Calculations with VASP 6.6.1 at the PBEsol (shifted to the HSE06 gap) level have now been completed for 7 crystals that contain sodium, and the table gives their refractive index at 193 nm, extinction coefficient at 193 nm and reflectance at 589 nm.

| crystal | refractive index at 193 nm | extinction coefficient at 193 nm | reflectance at 589 nm (%) |
|---|---|---|---|
| NaAl2Ag3B2S8 (C2) | 2.714 | 1.69 | 18.53 |
| NaAlAgBS4 (I-4) | 2.936 | 1.59 | 16.97 |
| Na3Al2AgB2S8 (C2) | 3.060 | 1.43 | 15.77 |
| Na2AlBS4 (I-4) | 3.439 | 1.46 | 14.29 |
| NaHS (Pmc2_1) | 2.306 | 0.31 | 6.55 |
| KNa3H4S4 (P1) | 2.245 | 0.34 | 6.26 |
| K3NaH4S4 (P1) | 2.088 | 0.30 | 5.57 |

In general, the extinction coefficient at 193 nm is higher where the reflectance at 589 nm is higher, with some exceptions. Against this trend, Na3Al2AgB2S8 has a higher reflectance at 589 nm than Na2AlBS4 (15.77 % and 14.29 %), but its extinction coefficient at 193 nm of 1.43 is lower than the 1.46 of Na2AlBS4. Taking the 4 crystals that contain boron separately, their mean reflectance at 589 nm is 16.39 %, and that of the others 6.13 %.